Below are 10 crystals with the bcc structure. For each, the table gives Fermi velocity and density of states near the Fermi level, calculated with PBE in FLEUR MaX-R8.1. All structures come from an earlier relaxation with PBEsol.

| crystal | mean Fermi velocity (×10⁵ m/s) | DOS within 0.2 eV of the Fermi level (states/eV per atom) |
|---|---|---|
| Ca | 3.04 | 1.540 |
| Co | 3.33 | 1.424 |
| Cs | 5.34 | 1.271 |
| Pd | 4.88 | 1.249 |
| Sr | 2.88 | 1.142 |
| Rb | 7.34 | 0.888 |
| Cr | 5.41 | 0.679 |
| Sb | 14.64 | 0.598 |
| Sn | 14.97 | 0.571 |
| Cu | 10.84 | 0.310 |

Sn has the highest Fermi velocity in the table, at 14.97 ×10⁵ m/s. Sr has the lowest Fermi velocity, at 2.88 ×10⁵ m/s. In most cases, the Fermi velocity is lower when the density of states near the Fermi level is higher. This is a tendency, not a law. Take Co and Sr. Co has the higher density of states near the Fermi level, 1.424 states/eV per atom against 1.142 states/eV per atom. But its Fermi velocity is higher, 3.33 ×10⁵ m/s against 2.88 ×10⁵ m/s.